## Films with (100) faces: mean nearest-neighbour distance and surface energy

Below are mean nearest-neighbour distance and surface energy for 10 films with (100) faces. The values were computed with PET-OMat-S, using UPET 0.3.1.

\begin{tabular}{lrrrr}
\hline
crystal & crystal structure & film & mean nearest-neighbour distance (Å) & surface energy (J/m²) \\
\hline
LaSbTe(100) & P4/nmm & 4.4 Å & 3.061 & 0.463 \\
CoPtSiGe(100) & P2\_1 & 4.8 Å & 2.386 & 0.694 \\
VO2(100) & rutile & 11.3 Å & 1.878 & 1.022 \\
TiAl2Cu(100) & Imm2 & 5.5 Å & 2.560 & 1.310 \\
Al4GaP5(100) & I-4 & 8.6 Å & 2.332 & 1.416 \\
Hf2Al3(100) & Fdd2 & 7.1 Å & 2.739 & 1.719 \\
TaWSi4(100) & Cmmm & 4.6 Å & 2.560 & 1.867 \\
Co4Pd3(100) & C2/m & 15.6 Å & 2.490 & 1.909 \\
TaNi3(100) & Pmmn & 8.5 Å & 2.510 & 2.306 \\
FeNiB2(100) & Pmn2\_1 & 9.2 Å & 1.937 & 2.796 \\
\hline
\end{tabular}

In this table, surface energy does not follow mean nearest-neighbour distance in any clear way. The surface energy of FeNiB2(100), 2.796 J/m², is the highest in the table. That of LaSbTe(100), 0.463 J/m², is the lowest.